### Table of density of states near the Fermi level, maximum atomic spin moment and degree of spin polarisation near the Fermi level for crystals of space group P4/mmm that contain oxygen

Listed here are 11 crystals of space group P4/mmm that contain oxygen together with their density of states near the Fermi level, maximum atomic spin moment and degree of spin polarisation near the Fermi level. All values were obtained from r2SCAN+rVV10 calculations carried out in VASP. The crystal structures were relaxed beforehand with PBEsol.

| crystal | DOS within 0.2 eV of the Fermi level (states/eV per atom) | max. spin moment of an atom (μB) | degree of spin polarisation (%) |
|---|---|---|---|
| Sr2MnFeO6 | 0.1 | 3.3 | 64.44 |
| Sr2ZrRuO6 | 0.2 | 1.5 | 89.36 |
| Sr2FeRuO6 | 0.2 | 3.6 | 31.94 |
| Ca2TiFeO6 | 0.3 | 2.4 | 70.13 |
| BaTi3O6 | 0.3 | 1.6 | 57.12 |
| Sr2VBiO6 | 0.1 | 0.9 | 39.20 |
| Ba2NbFeO6 | 0.1 | 4.0 | 49.10 |
| HfTi2PbO6 | 0.4 | 0.5 | 66.12 |
| SrCoCO2 | 0.5 | 1.0 | 29.72 |
| TiNbPb2O6 | 0.2 | 0.4 | 20.23 |
| Sr2TiFeO6 | 0.1 | 3.4 | 68.57 |

Within this set, the degree of spin polarisation near the Fermi level does not follow the maximum atomic spin moment in any recognizable way. Among these crystals, Sr2ZrRuO6 shows the highest degree of spin polarisation near the Fermi level (89.36 %), while TiNbPb2O6 shows the lowest (20.23 %).